**Exercise: formation energy and net spin moment per atom for crystals of space group P4/mbm**

This exercise uses 8 crystals of space group P4/mbm. Their formation energy and net spin moment per atom come from calculations with PBE+U in VASP.

```
crystal       formation energy (eV/atom)  net moment per atom (μB)
Eu2Zn2In                           -0.29                      2.93
Gd2Cu2Pb                           -0.33                      0.00
Gd2Al2Ga8Os3                       -0.40                      0.00
Eu2InSi2                           -0.42                      0.00
Gd2Pd2Bi                           -0.84                      2.95
EuHg2O2F2                          -2.03                      0.00
Rb2KMnF5                           -2.83                      0.56
Cs2RbVF7                           -3.12                      0.09
```

Sort the crystals by net spin moment per atom. The formation energy then rises and falls without a clear trend.